Using PBEsol as implemented in the unnamed code, we computed the shear modulus, birefringence, elastic constant C44 and static permittivity of 6 crystals that contain boron, and the table shows them side by side.

```
crystal           shear modulus (GPa)  birefringence, extraordinary less ordinary index  C44 (GPa)  static relative permittivity
LiAgB2Se4 (I-4)                    27                                             -0.07       35.4                           9.6
LiBS2 (I-42d)                      37                                              0.01       58.1                           8.0
LiAgB2O4 (I-4)                     75                                              0.00       71.2                          12.5
TaBO4 (I4_1/amd)                  165                                              0.00      162.7                          14.5
B4PN3 (P-43m)                     266                                              0.00      306.0                           8.4
BN (wurtzite)                     389                                              0.04      333.0                           6.8
```

At the top stands BN, whose shear modulus of 389 GPa is the highest in the table. At the other end lies LiAgB2Se4, at 27 GPa. Not a single crystal breaks rank: the order by elastic constant C44 is the order by shear modulus. A mean shear modulus of 46 GPa for the 3 crystals that contain lithium stands against 273 GPa for all the others.